### Table: density and band gap for crystals that contain boron

Each row of the table is one of 10 crystals that contain boron. The density and band gap are given for each. The calculations used PBEsol and were run in Quantum ESPRESSO.

| crystal | density (g/cm³) | band gap (eV) |
|---|---|---|
| AlGa4B3As4N4 (P3m1) | 5.270 | 0.0 |
| CrB2 (P6/mmm) | 5.542 | 0.0 |
| Zr2TiB6 (R-3m) | 5.692 | 0.0 |
| AlB3Sb2N2 (R3m) | 5.252 | 0.0 |
| B2SbP (P-4m2) | 5.013 | 0.5 |
| B2AsP (P3m1) | 4.210 | 0.9 |
| AlB2N3 (P-4m2) | 3.457 | 2.2 |
| Al2GaBN4 (I-42m) | 4.224 | 3.0 |
| Al3B5N8 (Cm) | 3.405 | 3.1 |
| KAgB2H8 (P3m1) | 1.908 | 3.2 |

Compare B2AsP and Al2GaBN4. Their density is nearly the same: 4.210 g/cm³ and 4.224 g/cm³. Their band gap is clearly not: 0.9 eV and 3.0 eV. A rough rule holds in this set. A higher density tends to come with a smaller band gap. Treat it as a tendency only. Here is a case that breaks the rule. Al2GaBN4 has a density of 4.224 g/cm³, B2AsP one of 4.210 g/cm³. So the density is higher for Al2GaBN4. Its band gap is 3.0 eV, though, and that is larger than 0.9 eV for B2AsP. Keep in mind that not every crystal here has been made. Some exist only on paper, and the calculations cannot tell which.